### Calculated mean nearest-neighbour distance and density of states near the Fermi level of crystals that contain copper

Calculations with PBEsol in GPAW provided the mean nearest-neighbour distance and density of states near the Fermi level of the 20 crystals that contain copper listed here. Mean atomic masses are obtained from the chemical formula, not from the calculations.

```
crystal      structure  mean atomic mass (u)  mean nearest-neighbour distance (Å)  DOS within 0.2 eV of the Fermi level (states/eV per atom)
CeCu2Si2        I4/mmm                    65                                 2.51                                                      1.423
AlCoNiCu         I-4m2                    52                                 2.50                                                      1.206
CuPt2           I4/mcm                   151                                 2.48                                                      1.073
Zr4CuAg           C2/m                    89                                 2.87                                                      0.666
BaCuSnS4          I4mm                    64                                 2.58                                                      0.659
CuAuSn8           C222                   121                                 2.77                                                      0.456
Cu2AuSn          P-6m2                   111                                 2.53                                                      0.412
Cu2GeO4          I-42m                    38                                 1.84                                                      0.409
Cu2SnBi          P-6m2                   114                                 2.61                                                      0.392
Al4CuRu           R-3m                    45                                 2.50                                                      0.376
RbCrCuN2         P-4m2                    46                                 2.15                                                      0.349
Al4NiCu           Cmmm                    38                                 2.46                                                      0.346
FeCu2GeS4        I-42m                    48                                 2.26                                                      0.317
Cu2Ag            P-3m1                    78                                 2.56                                                      0.288
MnCu2SnTe4       I-42m                   101                                 2.59                                                      0.283
AlCu6Sn           Pmm2                    66                                 2.57                                                      0.277
InCuAu2           P3m1                   143                                 2.72                                                      0.271
Cu2Ag3AuSn2         Pm                   111                                 2.77                                                      0.266
Cu2HgPbS4        I-42m                    83                                 2.35                                                      0.263
Cu2AuSn          F-43m                   111                                 2.73                                                      0.236
```

In general, the mean nearest-neighbour distance is larger where the mean atomic mass is higher. The tendency fails for CuPt2 and Zr4CuAg. Although CuPt2 has the higher mean atomic mass, 151 u against 89 u, its mean nearest-neighbour distance of 2.48 Å is smaller than the 2.87 Å of Zr4CuAg. Another case is Cu2HgPbS4, whose mean atomic mass (83 u) is higher than that of BaCuSnS4 (64 u), while its mean nearest-neighbour distance (2.35 Å) is smaller than that of BaCuSnS4 (2.58 Å). Zr4CuAg shows the largest mean nearest-neighbour distance in the table, 2.87 Å, while Cu2GeO4 shows the smallest, 1.84 Å.